**The change in volume per atom and gap between filled and empty levels of point defects in crystals that contain ruthenium**

The change in volume per atom and gap between filled and empty levels of 6 point defects in crystals that contain ruthenium were computed with r2SCAN+rVV10. The unnamed code was used for all runs, and the table shows the results.

```
crystal	crystal structure	defect	change in volume (%)	gap between filled and empty levels (eV)
RuS2	Pa-3	Se-doped, cell of 48 atoms	0.6	0.808
RuP2	Pnnm	Co-doped, cell of 24 atoms	-1.1	0.263
RuSi	P2_13	6.25% Fe	-1.0	0.237
NiRuSiGe	P2_1	12.5% Au	1.5	0.000
NiRuSi2	P2_1	25% Ir	0.3	0.000
Ba3NaRu2O9	P6_3/mmc	La-doped, cell of 30 atoms	-3.1	0.000
```

Across these crystals, the change in volume per atom says little about the gap between filled and empty levels. Of the crystals in the table, 3 contain silicon. They average 0.079 eV in gap between filled and empty levels. The remaining crystals average 0.357 eV.